# A table of minimum direct gaps for crystals that contain germanium

The table below lists the minimum direct gaps of 11 crystals that contain germanium, calculated with HSE03 in the unnamed code. All structures had first been relaxed with a separate method, rVV10. Mean atomic masses were taken from the formulas, not from the calculations.

```
crystal,structure,minimum direct gap (eV),mean atomic mass (u)
GeSnSe2S2,P3m1,1.0,68.90
Sc3GeSbS7,P3m1,1.5,46.14
GeTe,rock salt,0.6,100.11
ScGe2SbTe5,P3m1,0.6,105.55
GeTe,R3m,1.1,100.11
Ge2BiSbTe5,P3m1,0.7,123.78
YGe2SbTe5,P3m1,0.7,110.44
Ge2Sb2Te5,P-3m1,0.6,114.09
Sc2Ge2Te5,P-3m1,1.0,97.02
GeBi3SbS7,P3m1,0.9,87.15
Ge3Sn5O8,Cm,2.1,58.71
```

Averaged over the 7 crystals that contain tellurium, the minimum direct gap is 0.8 eV. The remaining crystals average 1.4 eV. There is a clear tendency in the table. Crystals whose mean atomic mass is higher usually have a minimum direct gap that is smaller. Not every pair follows this. For GeTe (R3m) and GeBi3SbS7 the mean atomic mass is 100.11 u and 87.15 u, and the minimum direct gap is 1.1 eV and 0.9 eV, so GeTe (R3m) has the higher mean atomic mass but the larger minimum direct gap. The same happens with Ge2BiSbTe5 and GeTe (rock salt): the mean atomic mass of Ge2BiSbTe5 is higher (123.78 u against 100.11 u), but its minimum direct gap of 0.7 eV is larger than the 0.6 eV of GeTe (rock salt).